### Gallium vacancies and their calculated outward shift of the neighbours and maximum shift of a host atom

Calculations with GPAW 26.7.0 at the PBE level yielded the outward shift of the neighbours and maximum shift of a host atom reported below for 15 gallium vacancies.

```json
[
  {"crystal": "Ga2CS", "crystal structure": "P3m1", "defect": "Ga vacancy (4-fold site), +2% biaxial strain in the (0001) plane, cell of 35 atoms", "mean outward shift of neighbours (Å)": 0.3, "max. shift of a host atom (Å)": 0.29},
  {"crystal": "Ga2Pt", "crystal structure": "antifluorite", "defect": "Ga vacancy, cell of 23 atoms", "mean outward shift of neighbours (Å)": 0.1, "max. shift of a host atom (Å)": 0.07},
  {"crystal": "Ga3AlAs4", "crystal structure": "Cm", "defect": "Ga vacancy (site 1 of 3), cell of 31 atoms", "mean outward shift of neighbours (Å)": -0.2, "max. shift of a host atom (Å)": 0.20},
  {"crystal": "GaAs", "crystal structure": "wurtzite", "defect": "Ga vacancy, cell of 35 atoms", "mean outward shift of neighbours (Å)": -0.2, "max. shift of a host atom (Å)": 0.32},
  {"crystal": "Ga5InAs6", "crystal structure": "Cm", "defect": "Ga vacancy (site 4 of 5), cell of 23 atoms", "mean outward shift of neighbours (Å)": -0.2, "max. shift of a host atom (Å)": 0.26},
  {"crystal": "Ga3InAs4", "crystal structure": "P-43m", "defect": "Ga vacancy, cell of 31 atoms", "mean outward shift of neighbours (Å)": -0.2, "max. shift of a host atom (Å)": 0.25},
  {"crystal": "Al3Ga3SbAs5", "crystal structure": "P3m1", "defect": "Ga vacancy (site 3 of 3), cell of 35 atoms", "mean outward shift of neighbours (Å)": -0.2, "max. shift of a host atom (Å)": 0.27},
  {"crystal": "Ga5In2As7", "crystal structure": "Cm", "defect": "Ga vacancy (site 3 of 5), cell of 27 atoms", "mean outward shift of neighbours (Å)": -0.2, "max. shift of a host atom (Å)": 0.28},
  {"crystal": "Al3Ga5As8", "crystal structure": "P3m1", "defect": "Ga vacancy (site 3 of 5), cell of 47 atoms", "mean outward shift of neighbours (Å)": -0.2, "max. shift of a host atom (Å)": 0.34},
  {"crystal": "Ga", "crystal structure": "Cmce", "defect": "Ga vacancy, cell of 31 atoms", "mean outward shift of neighbours (Å)": -0.2, "max. shift of a host atom (Å)": 0.83},
  {"crystal": "Ga2NiS4", "crystal structure": "–", "defect": "Ga vacancy, sheet, cell of 27 atoms", "mean outward shift of neighbours (Å)": -0.3, "max. shift of a host atom (Å)": 0.43},
  {"crystal": "Ga2SbAs", "crystal structure": "Pmm2", "defect": "Ga vacancy (next to 1 As and 3 Sb), cell of 23 atoms", "mean outward shift of neighbours (Å)": -0.3, "max. shift of a host atom (Å)": 0.37},
  {"crystal": "Ga3SbAs2", "crystal structure": "P3m1", "defect": "Ga vacancy (site 2 of 6), cell of 35 atoms", "mean outward shift of neighbours (Å)": -0.4, "max. shift of a host atom (Å)": 0.42},
  {"crystal": "Ga2SeS", "crystal structure": "–", "defect": "Ga vacancy (next to 1 Ga, 1 S and 2 Se), sheet, cell of 35 atoms", "mean outward shift of neighbours (Å)": -0.5, "max. shift of a host atom (Å)": 0.92},
  {"crystal": "GaSe", "crystal structure": "–", "defect": "Ga vacancy, sheet, cell of 35 atoms", "mean outward shift of neighbours (Å)": -0.6, "max. shift of a host atom (Å)": 1.20}
]
```

Among the crystals in the table, the Ga vacancy in GaSe has the largest maximum shift of a host atom (1.20 Å), whereas the Ga vacancy in Ga2Pt has the smallest (0.07 Å). In general, a larger outward shift of the neighbours goes along with a smaller maximum shift of a host atom in this set.

Not all pairs follow the trend. For the Ga vacancy in Ga2CS, the outward shift of the neighbours is larger than for the Ga vacancy in Ga3AlAs4 (0.3 Å against −0.2 Å), while the maximum shift of a host atom of the Ga vacancy in Ga2CS (0.29 Å) is larger than that of the Ga vacancy in Ga3AlAs4 (0.20 Å). For the 9 crystals that contain arsenic, the mean maximum shift of a host atom amounts to 0.30 Å, whereas the other crystals have a mean of 0.62 Å.